**Effective electron mass, band gap and formation energy for a set of crystals that contain oxygen**

The effective electron mass, band gap and formation energy were calculated for 7 crystals that contain oxygen. The method is PBEsol. The program is VASP. Band gaps from PBEsol are usually smaller than measured ones.

```
crystal     structure  electron mass (mₑ)  band gap (eV)  formation energy (eV/atom)
Ca2TeSeO6          Pm                 1.7            1.9                       -1.95
Ti2SnPbO6        Amm2                 0.9            1.5                       -2.39
LiAl4Cu3O8         C2                 0.6            1.2                       -2.15
ScGaCu2O4       P-3m1                 0.5            1.0                       -1.90
Ca4Se3O         Pm-3m                 0.4            1.9                       -2.04
MgPbSb4O12      P-31m                 0.4            2.2                       -1.67
GeO2         P6_3/mmc                 0.3            2.9                       -1.57
```

The effective electron mass and the formation energy tend to move in opposite directions. A larger effective electron mass mostly goes with a lower formation energy. Ca2TeSeO6 is an exception. Its effective electron mass is larger than that of LiAl4Cu3O8 (1.7 mₑ against 0.6 mₑ). But its formation energy is higher: -1.95 eV/atom against -2.15 eV/atom. The effective electron mass ranges from 0.3 mₑ for GeO2 to 1.7 mₑ for Ca2TeSeO6.